### Mean nearest-neighbour distance, elastic constant C33, Poisson's ratio and transverse speed of sound for crystals of space group R3m: calculated values

Here we have 10 crystals of space group R3m. Their mean nearest-neighbour distance, elastic constant C33, Poisson's ratio and transverse speed of sound were computed with PET-MAD-S 1.6, using UPET.

```
crystal	mean nearest-neighbour distance (Å)	C33 (GPa)	Poisson's ratio	transverse speed of sound (km/s)
TiNbN2	1.98	333	0.4061	2.75
Cd2Hg5Se7	2.67	73	0.3717	1.35
Zn4CdTe2S3	2.41	113	0.3086	2.27
CaSnNCl	2.48	31	0.2935	1.91
Al2In3Sb3As2	2.63	100	0.2893	2.21
Sr2LiPt	2.89	36	0.2841	1.58
Al7AsP6	2.38	159	0.2526	4.25
Si9Ge5	2.38	163	0.2429	3.80
TaSi4C5	1.91	484	0.2196	5.18
Y2Sc4InN7	2.30	371	0.2056	4.85
```

The elastic constant C33 and the mean nearest-neighbour distance tend to move in opposite directions: where the elastic constant C33 is higher, the mean nearest-neighbour distance is mostly smaller. The tendency does not hold for Cd2Hg5Se7 and CaSnNCl. The elastic constant C33 is 73 GPa for Cd2Hg5Se7 and 31 GPa for CaSnNCl, while the mean nearest-neighbour distance is 2.67 Å and 2.48 Å respectively, so the mean nearest-neighbour distance of Cd2Hg5Se7 is larger. At one end of the mean nearest-neighbour distance range we find Sr2LiPt with 2.89 Å, and at the other end TaSi4C5 with 1.91 Å.